# Crystals that contain niobium: formation energies

The following table collects the calculated formation energies of 8 crystals that contain niobium. The calculations were carried out in Quantum ESPRESSO at the PBEsol level. No calculation enters the mean atomic mass, which is given by the formula of each crystal. It should be kept in mind that these calculations say nothing about whether all of the crystals can be made. Several of them exist only on paper.

| crystal | structure | formation energy (eV/atom) | mean atomic mass (u) |
|---|---|---|---|
| NbAu7 | Im-3m | 0.172 | 184.0 |
| TiNbVMoSi4 | Pmm2 | −0.401 | 50.0 |
| ZrNbPb2O6 | P4/m | −2.288 | 69.5 |
| HfNb3WC5 | R3m | −0.565 | 70.1 |
| Ti4NbN5 | C2/m | −1.814 | 35.4 |
| Hf3NbO8 | C222 | −3.294 | 63.0 |
| Sr2NbPbO6 | P4/mmm | −2.346 | 57.1 |
| Li2NbBiO6 | C2/m | −1.874 | 41.2 |

The formation energy ranges from −3.294 eV/atom for Hf3NbO8 to 0.172 eV/atom for NbAu7. The mean atomic mass gives no reliable indication of the formation energy in this set.